## Calculated band gap, basal-plane lattice thermal conductivity at 300 K and mean nearest-neighbour distance for crystals of three elements

For 6 crystals of three elements, the band gap, basal-plane lattice thermal conductivity at 300 K and mean nearest-neighbour distance were calculated with PBEsol using the unnamed code, and the results are collected in the table below.

```
crystal           band gap (eV)  basal-plane lattice thermal conductivity at 300 K (W/(m K))  mean nearest-neighbour distance (Å)
AlGa4N5 (R3m)             2.005                                                          137                               1.9290
Al2In3N5 (R3m)            0.269                                                           59                               2.0053
Ga6SbP5 (P3m1)            0.000                                                           29                               2.3782
GaIn2As3 (I-4m2)          0.000                                                           16                               2.5533
Zn3CdSe4 (P-4m2)          0.943                                                            8                               2.4675
LaVO4 (I4_1/amd)          3.043                                                            7                               1.8351
```

Taken as a whole, the table suggests that a smaller mean nearest-neighbour distance usually accompanies a larger band gap. An exception is Zn3CdSe4 compared with Al2In3N5: although the band gap of Zn3CdSe4 is larger (0.943 eV against 0.269 eV), its mean nearest-neighbour distance is larger (2.4675 Å against 2.0053 Å).

With PBEsol, calculated band gaps tend to come out smaller than those measured.